In this example we look at 15 sheets that contain fluorine. For each of them the table gives the band gap and energy above the bulk, all calculated with PBE+D3(BJ) using VASP.

| crystal | form | band gap (eV) | energy above the bulk (J/m²) |
|---|---|---|---|
| BaSnF4 | single layer | 4.157 | 0.271 |
| TiSnF8 | single layer | 3.900 | 0.275 |
| H6CNF | single layer | 4.900 | 0.284 |
| AlOF | 3 layers | 5.572 | 0.297 |
| CaClF | single layer | 3.419 | 0.306 |
| Ti2BrN2F | single layer | 0.603 | 0.327 |
| BiAsN2F2 | 2 layers | 2.281 | 0.330 |
| ZrPtP2F2 | 2 layers | 0.000 | 0.347 |
| AgSiF6 | 2 layers | 0.000 | 0.386 |
| VOF | 2 layers | 0.000 | 0.420 |
| MoAsF | single layer | 1.145 | 0.427 |
| BiSbN2F2 | 2 layers | 1.843 | 0.513 |
| AgF2 | single layer | 0.000 | 0.552 |
| KYI2F2 | single layer | 0.000 | 0.789 |
| ZrPbS2F2 | 3 layers | 0.000 | 1.284 |

There is a clear inverse trend between the band gap and the energy above the bulk. On the whole, the crystals with a larger band gap show a lower energy above the bulk. We should not expect the rule to hold for every pair. For BiSbN2F2 and ZrPtP2F2, the band gap values are 1.843 eV and 0.000 eV, so BiSbN2F2 has the larger one, but the energy above the bulk values are 0.513 J/m² and 0.347 J/m², and the energy above the bulk of BiSbN2F2 is higher. Likewise, AlOF and BaSnF4 do not follow the pattern. With 5.572 eV, AlOF has the larger band gap, compared with 4.157 eV for BaSnF4, and yet the energy above the bulk of AlOF, which is 0.297 J/m², is higher than that of BaSnF4, which is 0.271 J/m².